## Table of crystals of two elements with bulk modulus, elastic constant C11 and mean nearest-neighbour distance

Here we collect bulk modulus, elastic constant C11 and mean nearest-neighbour distance of 15 crystals of two elements, each value calculated with rev-vdW-DF2 using CP2K.

```json
[
  {"crystal": "LiCl", "structure": "zinc blende", "bulk modulus (GPa)": 24.44, "C11 (GPa)": 30.18, "mean nearest-neighbour distance (Å)": 2.37},
  {"crystal": "Rb2O", "structure": "antifluorite", "bulk modulus (GPa)": 26.07, "C11 (GPa)": 61.95, "mean nearest-neighbour distance (Å)": 2.94},
  {"crystal": "WTe2", "structure": "P6_3/mmc", "bulk modulus (GPa)": 39.54, "C11 (GPa)": 130.09, "mean nearest-neighbour distance (Å)": 2.76},
  {"crystal": "ZnTe", "structure": "zinc blende", "bulk modulus (GPa)": 44.95, "C11 (GPa)": 63.25, "mean nearest-neighbour distance (Å)": 2.68},
  {"crystal": "InAs", "structure": "zinc blende", "bulk modulus (GPa)": 49.33, "C11 (GPa)": 69.69, "mean nearest-neighbour distance (Å)": 2.68},
  {"crystal": "PdPb", "structure": "NiAs type", "bulk modulus (GPa)": 78.47, "C11 (GPa)": 94.66, "mean nearest-neighbour distance (Å)": 2.85},
  {"crystal": "LuAl3", "structure": "Cu3Au type", "bulk modulus (GPa)": 80.62, "C11 (GPa)": 165.79, "mean nearest-neighbour distance (Å)": 2.95},
  {"crystal": "LuAl2", "structure": "cubic Laves", "bulk modulus (GPa)": 85.69, "C11 (GPa)": 184.96, "mean nearest-neighbour distance (Å)": 2.88},
  {"crystal": "LaPd3", "structure": "Cu3Au type", "bulk modulus (GPa)": 116.44, "C11 (GPa)": 171.46, "mean nearest-neighbour distance (Å)": 2.99},
  {"crystal": "Ag3Pt", "structure": "Cu3Au type", "bulk modulus (GPa)": 130.85, "C11 (GPa)": 158.59, "mean nearest-neighbour distance (Å)": 2.88},
  {"crystal": "ScPt", "structure": "CsCl type", "bulk modulus (GPa)": 145.23, "C11 (GPa)": 185.29, "mean nearest-neighbour distance (Å)": 2.84},
  {"crystal": "LuPd3", "structure": "Cu3Au type", "bulk modulus (GPa)": 151.79, "C11 (GPa)": 212.83, "mean nearest-neighbour distance (Å)": 2.87},
  {"crystal": "GaN", "structure": "rock salt", "bulk modulus (GPa)": 207.41, "C11 (GPa)": 323.49, "mean nearest-neighbour distance (Å)": 2.14},
  {"crystal": "AlIr", "structure": "CsCl type", "bulk modulus (GPa)": 229.84, "C11 (GPa)": 303.94, "mean nearest-neighbour distance (Å)": 2.61},
  {"crystal": "WC", "structure": "wurtzite", "bulk modulus (GPa)": 272.68, "C11 (GPa)": 345.76, "mean nearest-neighbour distance (Å)": 1.98}
]
```

WC has the highest elastic constant C11 in the table, at 345.76 GPa, and LiCl the lowest, at 30.18 GPa. The table shows the elastic constant C11 mostly following the bulk modulus: higher bulk modulus, higher elastic constant C11. InAs and WTe2 do not fit the tendency. With the higher bulk modulus (49.33 GPa against 39.54 GPa), InAs still has the lower elastic constant C11 (69.69 GPa against 130.09 GPa).